Below are 13 crystals of space group I-4. For each, the minimum direct gap, minimum optical phonon frequency, maximum zone-centre phonon frequency without LO shift and formation energy were calculated. The calculations used PBEsol in Quantum ESPRESSO.

```
crystal    minimum direct gap (eV)  min. optical phonon at Γ (cm⁻¹)  max. phonon at Γ, no LO shift (cm⁻¹)  formation energy (eV/atom)
LiGeBO4                      4.987                           230.92                                920.46                      −2.183
TiSiO4                       4.354                            25.38                               1073.28                      −2.948
BeMoO4                       4.254                            20.81                               1047.12                      −2.271
CaAl2S4                      3.832                           112.71                                463.95                      −1.393
Si5GeN8                      3.796                           219.15                                936.94                      −1.010
SnSiO4                       3.527                           121.42                                928.73                      −2.099
ScAl2GaN4                    3.333                           225.96                                676.94                      −1.266
LiZnPS4                      2.988                            79.97                                545.10                      −0.688
ZnAl2Se4                     2.183                            80.57                                373.36                      −0.791
Al5As4P                      1.774                           111.12                                405.48                      −0.464
Ga2HgS4                      1.586                            58.60                                360.44                      −0.589
Al4SeC2S                     1.347                           157.41                                757.83                      −0.489
MoSnS4                       0.269                            18.17                                433.62                      −0.302
```

The minimum direct gap is largest for LiGeBO4 and smallest for MoSnS4. The values are 4.987 eV and 0.269 eV. Crystals with a higher formation energy mostly have a smaller minimum direct gap.

LiGeBO4 is an exception. Its formation energy is higher than that of TiSiO4, −2.183 eV/atom against −2.948 eV/atom. Yet its minimum direct gap is larger, 4.987 eV against 4.354 eV. Split the table in two. The 4 crystals that contain oxygen average 4.280 eV in minimum direct gap. The others average 2.345 eV.

These calculations do not tell whether each crystal can be made. Some of them are only hypothetical.